# Band gap, ionisation energy and mean nearest-neighbour distance of films that contain antimony, calculated values

I computed the band gap, ionisation energy and mean nearest-neighbour distance for 10 films that contain antimony with PBEsol, using Quantum ESPRESSO, and collect the results in the following table.

```
crystal          crystal structure                     film  band gap (eV)  ionisation energy (eV)  mean nearest-neighbour distance (Å)
GaInSbAs(11-20)                R3m                    6.5 Å           0.18                   4.769                                2.541
In3SbAs2(110)                    –  13 Å, Sb at the surface           0.30                   4.491                                2.640
KCdSb(100)                  P4/nmm                    9.6 Å           0.42                   3.205                                3.060
Sr4Sb2O(100)                I4/mmm                    4.9 Å           0.82                   3.084                                2.777
KHgSb(11-20)              P6_3/mmc                    4.8 Å           0.95                   3.540                                2.898
In3SbP2(11-20)                P3m1                    8.6 Å           0.99                   4.934                                2.574
AlGa4Sb5(11-20)                R3m                    4.3 Å           1.01                   4.880                                2.608
AlIn2Sb3(11-20)               P3m1                    4.5 Å           1.17                   4.923                                2.705
Li2NbSbO6(010)                Amm2                   10.0 Å           1.37                   7.561                                1.892
ZnSb2O6(100)              P4_2/mnm                    9.4 Å           1.46                   8.074                                1.972
```

In this table ZnSb2O6(100) has the highest ionisation energy, 8.074 eV, and Sr4Sb2O(100) the lowest, 3.084 eV. The ionisation energy and the mean nearest-neighbour distance tend to move in opposite directions: where the ionisation energy is higher, the mean nearest-neighbour distance is mostly smaller. The tendency does not hold for AlIn2Sb3(11-20) and GaInSbAs(11-20): although the ionisation energy of AlIn2Sb3(11-20) (4.923 eV) is higher than that of GaInSbAs(11-20) (4.769 eV), the mean nearest-neighbour distance of AlIn2Sb3(11-20) (2.705 Å) is larger than that of GaInSbAs(11-20) (2.541 Å). The 3 crystals that contain oxygen have a mean ionisation energy of 6.240 eV. For the others the mean is 4.392 eV.